Calculated degree of spin polarisation near the Fermi level and net spin moment per atom for 15 crystals that contain cobalt (LAK, VASP). The crystal structures used here come from relaxations done with PBEsol. Mean atomic mass comes straight from the formula, not from the calculations.

| crystal | degree of spin polarisation (%) | mean atomic mass (u) | net moment per atom (μB) |
|---|---|---|---|
| Ba2CoWO6 (Fm-3m) | 100.0 | 61.34 | 0.30 |
| DyFeCo4 (P-6m2) | 80.4 | 75.68 | 2.31 |
| CoNi (CsCl type) | 72.5 | 58.81 | 1.35 |
| Co3Ir (R-3m) | 66.8 | 92.25 | 1.63 |
| Co4PtGe (P-6m2) | 66.4 | 83.91 | 1.22 |
| Co6NiPd (Pm) | 65.3 | 64.84 | 1.55 |
| Co3Pd (Cmmm) | 64.6 | 70.80 | 1.53 |
| Co2NiPt (Pmmm) | 63.3 | 92.91 | 1.26 |
| SrCoO3 (cubic perovskite) | 59.7 | 38.91 | 0.64 |
| MnCoSn2 (Heusler) | 57.4 | 87.82 | 1.08 |
| Co2NiCu2 (R3m) | 56.5 | 60.73 | 0.86 |
| Fe2Co3Ni3 (P-4m2) | 56.4 | 58.07 | 1.63 |
| Fe2Co3Ni3 (P4mm) | 56.1 | 58.07 | 1.66 |
| MnGaCo2 (Heusler) | 45.3 | 60.63 | 1.32 |
| MnFe2Co (R-3m) | 31.9 | 56.39 | 2.49 |

Range of net spin moment per atom: from 0.30 μB for Ba2CoWO6 up to 2.49 μB for MnFe2Co. The degree of spin polarisation near the Fermi level does not follow the net spin moment per atom in any obvious way across these crystals. Taking only the 4 crystals that contain iron gives a mean net spin moment per atom of 2.02 μB. All other entries give 1.16 μB.